# Calculated electron affinity, ionisation energy and mean nearest-neighbour distance: films with (010) faces

This table gives calculated values of the electron affinity, ionisation energy and mean nearest-neighbour distance for 14 films with (010) faces. All values come from r2SCAN calculations run in VASP 6.6.1.

| crystal | crystal structure | film | electron affinity (eV) | ionisation energy (eV) | mean nearest-neighbour distance (Å) |
|---|---|---|---|---|---|
| BaSnS2(010) | P2_1/c | 18.1 Å | 1.84 | 4.03 | 2.6988 |
| CdP2(010) | Pna2_1 | 5.5 Å | 3.41 | 4.52 | 2.3213 |
| Ge2Sb2Te5(010) | Cm | 12.0 Å | 4.05 | 4.61 | 2.7755 |
| Pb4Te2SeS(010) | C2/m | 8.8 Å | 3.50 | 4.88 | 2.8684 |
| CuAgS(010) | Cmcm | 10.1 Å | 4.36 | 4.95 | 2.2673 |
| K4HfCS6(010) | Imm2 | 11.3 Å | 3.01 | 5.09 | 2.3781 |
| GaAlN2(010) | Cm | 4.7 Å | 3.61 | 5.64 | 1.8386 |
| Al2GaAsP2(010) | Imm2 | 3.9 Å | 3.50 | 5.88 | 2.3048 |
| SrSO3(010) | P2_1/m | 7.9 Å | 1.37 | 5.92 | 1.7285 |
| ZnCdO2(010) | Cm | 6.8 Å | 4.77 | 5.99 | 1.9723 |
| AlAgO2(010) | Pna2_1 | 3.4 Å | 4.37 | 6.30 | 1.8121 |
| Sc2HfGeO7(010) | Cm | 13.2 Å | 2.50 | 6.92 | 1.8790 |
| MgV2O6(010) | C2/m | 5.2 Å | 5.09 | 8.02 | 1.7216 |
| TiO2(010) | Pbca | 13.8 Å | 5.40 | 8.12 | 1.8742 |

In most cases, the crystals whose mean nearest-neighbour distance is larger are those whose ionisation energy is lower. ZnCdO2(010) and GaAlN2(010) go against this tendency. The mean nearest-neighbour distance is 1.9723 Å for ZnCdO2(010) and 1.8386 Å for GaAlN2(010), so it is larger for ZnCdO2(010), but the ionisation energy of ZnCdO2(010) is higher: 5.99 eV compared with 5.64 eV. The highest ionisation energy in the table belongs to TiO2(010) and the lowest ionisation energy to BaSnS2(010).